## Maximum zone-centre phonon frequency without LO shift and elastic constant C33 of crystals of space group P6_3/mmc

Calculated maximum zone-centre phonon frequency without LO shift and elastic constant C33 are tabulated for 11 crystals of space group P6_3/mmc. Calculations were done with PET-OMAD-S in UPET.

```json
[
  {"crystal": "InCuO2", "max. phonon at Γ, no LO shift (cm⁻¹)": 705.66, "C33 (GPa)": 332},
  {"crystal": "CuScO2", "max. phonon at Γ, no LO shift (cm⁻¹)": 738.99, "C33 (GPa)": 379},
  {"crystal": "KZnP", "max. phonon at Γ, no LO shift (cm⁻¹)": 321.93, "C33 (GPa)": 42},
  {"crystal": "Sn", "max. phonon at Γ, no LO shift (cm⁻¹)": 180.87, "C33 (GPa)": 70},
  {"crystal": "GaSn2N", "max. phonon at Γ, no LO shift (cm⁻¹)": 186.01, "C33 (GPa)": 73},
  {"crystal": "Ag", "max. phonon at Γ, no LO shift (cm⁻¹)": 176.05, "C33 (GPa)": 187},
  {"crystal": "Cd2Bi", "max. phonon at Γ, no LO shift (cm⁻¹)": 115.01, "C33 (GPa)": 101},
  {"crystal": "BaSnS3", "max. phonon at Γ, no LO shift (cm⁻¹)": 338.13, "C33 (GPa)": 101},
  {"crystal": "InAgO2", "max. phonon at Γ, no LO shift (cm⁻¹)": 639.93, "C33 (GPa)": 305},
  {"crystal": "CaGa2P2", "max. phonon at Γ, no LO shift (cm⁻¹)": 307.51, "C33 (GPa)": 117},
  {"crystal": "InAuO2", "max. phonon at Γ, no LO shift (cm⁻¹)": 646.46, "C33 (GPa)": 326}
]
```

Of all entries, CuScO2 has the highest maximum zone-centre phonon frequency without LO shift (738.99 cm⁻¹) and Cd2Bi the lowest (115.01 cm⁻¹). A tendency is seen: as the elastic constant C33 rises, the maximum zone-centre phonon frequency without LO shift mostly rises with it. The trend is not followed by Ag and KZnP. The elastic constant C33 of Ag is higher (187 GPa, against 42 GPa for KZnP), while the maximum zone-centre phonon frequency without LO shift of Ag, at 176.05 cm⁻¹, is lower than the 321.93 cm⁻¹ of KZnP.